Listing of maximum zone-centre phonon frequency without LO shift, shear modulus and formation energy for crystals that contain yttrium

Runs with LDA in GPAW give the maximum zone-centre phonon frequency without LO shift, shear modulus and formation energy of 9 crystals that contain yttrium shown below.

```
crystal         structure  max. phonon at Γ, no LO shift (cm⁻¹)  shear modulus (GPa)  formation energy (eV/atom)
NaYF4                R-3m                                 468.9                 37.9                       -3.89
YScN2              P4/mmm                                 537.5                149.9                       -2.11
YScAlN3              P3m1                                 674.6                132.5                       -1.84
Y2InN3              P-3m1                                 574.6                102.0                       -1.40
Y3C2Br              P-3m1                                 547.4                 59.5                       -0.94
YAg2Sn            Heusler                                 161.1                 20.5                       -0.44
YZnPb        half-Heusler                                 183.0                 19.5                       -0.34
YAlRh3   cubic perovskite                                 536.7                 39.9                       -0.26
YCdPb        half-Heusler                                 158.8                  8.9                       -0.24
```

Of all entries, YScN2 has the highest shear modulus, 149.9 GPa, and YCdPb the lowest, 8.9 GPa. Crystals with a higher maximum zone-centre phonon frequency without LO shift tend to have a higher shear modulus as well. Compare Y2InN3 with YScN2: the maximum zone-centre phonon frequency without LO shift of Y2InN3 is higher at 574.6 cm⁻¹ (against 537.5 cm⁻¹), but its shear modulus of 102.0 GPa is lower than the 149.9 GPa of YScN2. Compare YScN2 and YAlRh3. Their maximum zone-centre phonon frequencies without LO shift nearly match at 537.5 cm⁻¹ and 536.7 cm⁻¹, while their shear moduli stand clearly apart at 149.9 GPa and 39.9 GPa. The 3 crystals that contain nitrogen have a mean shear modulus of 128.1 GPa, the rest 31.0 GPa.